**Crystals that contain calcium: band gap and effective electron mass**

Below are band gap and effective electron mass of 12 crystals that contain calcium. All values were calculated in VASP 6.6.1 with r2SCAN.

| crystal | structure | band gap (eV) | electron mass (mₑ) |
|---|---|---|---|
| CaZn2P2 | P-3m1 | 1.12 | 0.33 |
| BaCa2PbBiSbS | I4mm | 0.65 | 0.33 |
| Ca3ZnO4 | Cmmm | 3.62 | 0.36 |
| Ca4GeN4 | P2_1/c | 1.83 | 0.38 |
| Ca2TaAlO6 | P4/mmm | 2.03 | 0.42 |
| CaLa2Te4 | I-42d | 1.60 | 0.50 |
| CaHfO3 | cubic perovskite | 4.29 | 0.51 |
| SrCaHf2O6 | Imm2 | 4.72 | 0.66 |
| Ca2I3Br | C2/m | 4.07 | 0.68 |
| CaBrCl | P2/m | 5.41 | 0.72 |
| CaBrCl | P2_12_12 | 5.39 | 0.88 |
| Ca3WO6 | R-3 | 3.77 | 1.67 |

Crystals with a larger band gap mostly have a larger effective electron mass. Compared with CaLa2Te4, Ca3ZnO4 has the larger band gap (3.62 eV against 1.60 eV), yet its effective electron mass of 0.36 mₑ is smaller than the 0.50 mₑ of CaLa2Te4. The tendency fails for SrCaHf2O6 and Ca3WO6 too: although the band gap of SrCaHf2O6 (4.72 eV) is larger than that of Ca3WO6 (3.77 eV), its effective electron mass (0.66 mₑ) is smaller than that of Ca3WO6 (1.67 mₑ).